This table covers 11 crystals that contain gallium. Their mean nearest-neighbour distance and formation energy were calculated in UPET at the PET-OMat-S level.

\begin{tabular}{lrr}
\hline
crystal & mean nearest-neighbour distance (Å) & formation energy (eV/atom) \\
\hline
GaIn3Sb2N2 (Pm) & 2.281 & 0.0914 \\
Al2GaInSeS5 (Pm) & 2.313 & -0.7660 \\
GaBSb2 (P3m1) & 2.409 & 0.3006 \\
MnGa4 (Im-3m) & 2.430 & -0.1849 \\
Al3GaAs3P (Pm) & 2.435 & -0.4744 \\
Ga4As3P (Pmm2) & 2.441 & -0.3489 \\
Mn3Ga (Fm-3m) & 2.502 & -0.0691 \\
Al3GaIn2Sb2As4 (Cm) & 2.548 & -0.2682 \\
Al2GaAs3 (P-3m1) & 2.661 & -0.1262 \\
Li2Ga (P-62m) & 2.667 & -0.2372 \\
Al3Ga4InSb8 (Pm) & 2.700 & -0.1314 \\
\hline
\end{tabular}

In this set, the formation energy is highest for GaBSb2 (0.3006 eV/atom) and lowest for Al2GaInSeS5 (-0.7660 eV/atom). In this table, mean nearest-neighbour distance and formation energy show no clear relation.